The following table gives calculated mean nearest-neighbour distance, density and formation energy for 17 crystals of space group P-3m1. The calculations used r2SCAN as implemented in VASP.

| crystal | mean nearest-neighbour distance (Å) | density (g/cm³) | formation energy (eV/atom) |
|---|---|---|---|
| GdInO3 | 2.2439 | 8.0 | -2.695 |
| HfTi2CN2 | 2.1659 | 8.3 | -1.697 |
| Hf2NbCN2 | 2.2556 | 11.8 | -1.486 |
| Sc2Al3InN6 | 2.1230 | 5.1 | -1.369 |
| GaCu2BiO4 | 1.9257 | 7.1 | -1.037 |
| TiNbAlC | 2.3287 | 5.2 | -0.742 |
| Ti3Nb3C4 | 2.1357 | 6.1 | -0.662 |
| LiCu4S4 | 2.2597 | 4.5 | -0.500 |
| W3Mo5N8 | 2.1581 | 11.8 | -0.459 |
| ZrAlWC | 2.3399 | 8.7 | -0.399 |
| SrCu2Sb2 | 2.7369 | 6.2 | -0.373 |
| PtGe | 2.4040 | 11.0 | -0.168 |
| Fe3Co2Pd | 2.4520 | 8.8 | -0.087 |
| In4Cu7Pd | 2.6312 | 9.3 | -0.050 |
| Bi2SbTe3 | 3.1984 | 7.9 | -0.020 |
| TiTa | 2.8828 | 10.6 | 0.161 |
| NiRu2 | 2.6018 | 11.3 | 0.175 |

NiRu2 shows the highest formation energy in the table (0.175 eV/atom), while GdInO3 shows the lowest formation energy (-2.695 eV/atom). The mean nearest-neighbour distance and the formation energy tend to rise together in this table. GdInO3 has a larger mean nearest-neighbour distance than GaCu2BiO4 (2.2439 Å against 1.9257 Å), yet its formation energy is lower, at -2.695 eV/atom against -1.037 eV/atom. A mean formation energy of -1.371 eV/atom applies to the 3 crystals that contain indium, while the rest average -0.521 eV/atom. The mean nearest-neighbour distance hardly distinguishes HfTi2CN2 from W3Mo5N8, at 2.1659 Å and 2.1581 Å, whereas the formation energy differs clearly: -1.697 eV/atom against -0.459 eV/atom.